Calculated minimum direct gap and effective hole mass of crystals that contain zirconium

Below are 8 crystals that contain zirconium with their minimum direct gap and effective hole mass, as calculated in GPAW with LDA. The crystal structures had been relaxed with PBE before these calculations. Keep in mind that the mean atomic mass is worked out from the formula alone.

| crystal | structure | minimum direct gap (eV) | hole mass (mₑ) | mean atomic mass (u) |
|---|---|---|---|---|
| ZrCuAgS3 | Cmcm | 0.46 | 0.55 | 59.8 |
| ZrSiC2 | P6_3mc | 0.84 | 0.74 | 35.8 |
| ZrSiC2 | R3m | 0.96 | 0.81 | 35.8 |
| BaZrAl2O6 | R32 | 3.02 | 1.07 | 37.9 |
| ZrSiGeN4 | Pm | 1.81 | 1.38 | 35.4 |
| Zr2SiGeO8 | Cmmm | 1.10 | 1.75 | 34.3 |
| Zr3GeO8 | P2/m | 1.95 | 1.96 | 39.5 |
| Zr3HfO8 | Immm | 3.50 | 1.99 | 48.3 |

On the whole, the minimum direct gap and the effective hole mass go up together: a larger minimum direct gap tends to come with a larger effective hole mass. The trend breaks for BaZrAl2O6 and Zr2SiGeO8. BaZrAl2O6 has a minimum direct gap of 3.02 eV and Zr2SiGeO8 one of 1.10 eV, yet the effective hole mass is 1.07 mₑ for BaZrAl2O6 and 1.75 mₑ for Zr2SiGeO8, so smaller for BaZrAl2O6. In terms of minimum direct gap, ZrCuAgS3 sits at the low end with 0.46 eV and Zr3HfO8 at the high end with 3.50 eV.